Listed are 9 crystals that contain indium with their density and volume per atom, as calculated with PET-OMat-S+D3(BJ) in UPET. The mean atomic mass column follows directly from each formula and was not calculated.

\begin{tabular}{lrrrr}
\hline
crystal & structure & density (g/cm³) & mean atomic mass (u) & volume per atom (Å³) \\
\hline
InSb3Te4Se2 & Pm & 6.5 & 115 & 29.17 \\
InSbTe2Se & R3m & 6.5 & 114 & 29.10 \\
Ga5InSb3As3 & P3m1 & 5.4 & 88 & 26.83 \\
AlGaIn2Te4 & P3m1 & 5.4 & 105 & 32.43 \\
In2S3 & P-3m1 & 4.9 & 65 & 22.29 \\
Al3Ga2InAs6 & Pm & 4.6 & 65 & 23.68 \\
Zn3In2S6 & P3m1 & 4.4 & 56 & 21.42 \\
Al2GaInSbAsP2 & Cm & 4.3 & 62 & 24.07 \\
Rb2InAgCl6 & Fm-3m & 3.6 & 61 & 28.14 \\
\hline
\end{tabular}

AlGaIn2Te4 has the largest volume per atom in the table, 32.43 Å³. The smallest volume per atom, 21.42 Å³, belongs to Zn3In2S6. Crystals with a larger volume per atom mostly have a higher mean atomic mass.

An exception: the volume per atom of Rb2InAgCl6 is larger than that of In2S3 (28.14 Å³ against 22.29 Å³), whereas its mean atomic mass is lower (61 u against 65 u). Separating the 3 crystals that contain tellurium gives a mean volume per atom of 30.23 Å³ for them and 24.41 Å³ for the rest.